## Calculated values of maximum atomic spin moments for crystals of space group Cmmm

For 7 crystals of space group Cmmm, I calculated the maximum atomic spin moments with r2SCAN as implemented in VASP 6.6.1. The results are collected in the following table. All calculations used structures that had previously been relaxed with PBE+U. The mean atomic mass follows from the formula alone and is not a result of the calculations.

| crystal | max. spin moment of an atom (μB) | mean atomic mass (u) |
|---|---|---|
| Sr4FeRuO8 | 4.02 | 45.4 |
| FePtRu2O6 | 3.67 | 54.9 |
| CsCo2F7 | 3.14 | 38.4 |
| La4CrAgO8 | 2.79 | 60.2 |
| Ca4NbVO8 | 1.64 | 30.9 |
| Ba5V4MoO15 | 1.46 | 49.1 |
| LaV2PbO6 | 1.39 | 54.4 |

Within this set, the mean atomic mass and the maximum atomic spin moment vary without any evident connection. Averaged over the 3 crystals that contain vanadium, the maximum atomic spin moment is 1.50 μB. For the remaining crystals, the mean is 3.40 μB.